Crystals of space group Pm: mean nearest-neighbour distance and formation energy

For 14 crystals of space group Pm, the mean nearest-neighbour distance and formation energy were calculated with LDA using VASP, and the results are collected in the table below.

```
crystal       mean nearest-neighbour distance (Å)  formation energy (eV/atom)
KNaH4N2                                    1.3940                     -0.5180
HfWO5                                      1.8909                     -2.9655
SiPb2N4                                    1.9473                      0.2548
Si3GeSnC3                                  1.9670                      0.2655
Ni4SiGe3                                   2.2885                     -0.4413
Ni2Pt2Si3Ge                                2.3320                     -0.6159
Co2NiPdGe4                                 2.3368                     -0.3849
CdFeSb2S2                                  2.3818                     -0.2769
PdPt3Ge4                                   2.4762                     -0.5224
Al3Ga3Au2Ir2                               2.5085                     -0.5155
Mn3Re3Sn2                                  2.5117                      0.2654
Nb2PtIrMo4                                 2.5416                     -0.2277
Cu2AgSn                                    2.6300                      0.0302
Mg3Cd4HgTe8                                2.7691                     -0.5037
```

Knowing the mean nearest-neighbour distance of a crystal in this table tells us little about its formation energy.